The following mean nearest-neighbour distance and band gap of 8 crystals of 5 elements were calculated with SIESTA 5.4.2 at the LDA level. The formula alone fixes the mean atomic mass, so this column is not a computed result.

```
crystal        structure  mean nearest-neighbour distance (Å)  band gap (eV)  mean atomic mass (u)
Ge3Sn3Te3SeS2         Cm                                 2.81           0.18                  91.7
TiNbVMoSi4          Pmm2                                 2.54           0.00                  50.0
ZnCdHg2Te2S2        P3m1                                 2.51           0.00                 112.3
CuAgHgSnSe4         Aem2                                 2.48           0.00                 100.8
Co2NiPdSi3Ge          Pm                                 2.28           0.00                  55.0
HfZnGeSnO6            R3                                 2.04           1.85                  53.1
LiTaNbAgO6            R3                                 1.97           1.93                  48.5
ScTaNbAlO8            Cm                                 1.89           3.24                  39.5
```

Crystals with a larger band gap mostly have a lower mean atomic mass, though not without exception. Ge3Sn3Te3SeS2 and TiNbVMoSi4 go against this tendency: Ge3Sn3Te3SeS2 has the larger band gap (0.18 eV against 0.00 eV), yet its mean atomic mass is higher (91.7 u against 50.0 u). The 3 crystals that contain oxygen have a mean band gap of 2.34 eV, the others one of 0.04 eV. The calculations cover crystals that may never have been made. They do not show which of them can be prepared.